**Computed minimum direct gap and lattice parameter a across crystals with the half-Heusler structure**

Using VASP with TPSS, we obtained the minimum direct gap and lattice parameter a of 10 crystals with the half-Heusler structure, listed below. Mean atomic masses are taken from the chemical formulas rather than from the calculations.

```
crystal  mean atomic mass (u)  minimum direct gap (eV)  a (Å)
LiZnN                      29                      0.5   4.90
LiZnP                      34                      1.7   5.72
LiZnAs                     49                      0.8   5.93
LiZnSb                     65                      0.9   6.35
VFeSb                      76                      1.1   5.75
NbFeSb                     90                      1.3   5.92
TiPtGe                    105                      1.8   5.96
NbRuSb                    105                      1.5   6.17
TaFeSb                    120                      1.6   5.91
TaRuSb                    135                      1.9   6.16
```

At the two ends of the minimum direct gap range sit TaRuSb, with 1.9 eV, and LiZnN, with 0.5 eV. The mean atomic mass and the minimum direct gap broadly rise together: where the mean atomic mass is higher, the minimum direct gap is mostly larger. The trend does not hold for VFeSb and LiZnP. Although VFeSb has the higher mean atomic mass (76 u versus 34 u), its minimum direct gap of 1.1 eV is smaller than the 1.7 eV of LiZnP.